Calculated band gap and electron affinity of films that contain oxygen

The table below lists the band gap and electron affinity of 8 films that contain oxygen, and every value in it was calculated with vdW-DF-cx in VASP. For these calculations we started from crystal structures that had been relaxed with PBE.

| crystal | crystal structure | film | band gap (eV) | electron affinity (eV) |
|---|---|---|---|---|
| ZnO(10-10) | wurtzite | 8.5 Å | 1.0 | 4.938 |
| SiO2(001) | P4_12_12 | 8.8 Å | 3.5 | 4.653 |
| HfSnO4(101) | I4_1/amd | 9.7 Å | 1.9 | 4.583 |
| HfTiO4(010) | Pc | 5.0 Å | 3.3 | 4.487 |
| SiGeO4(110) | C222_1 | 15.2 Å | 3.9 | 4.408 |
| MgPbO2(100) | P4/nmm | 8.0 Å | 0.4 | 4.114 |
| ZrO2(100) | P4_2/nmc | 7.2 Å | 3.5 | 2.599 |
| MgTiO3(0001) | R-3 | 18.7 Å | 2.1 | 2.377 |

Of all the crystals listed, ZnO(10-10) has the largest electron affinity (4.938 eV) and MgTiO3(0001) the smallest (2.377 eV). If we compare the band gap with the electron affinity, no clear pattern appears in these data.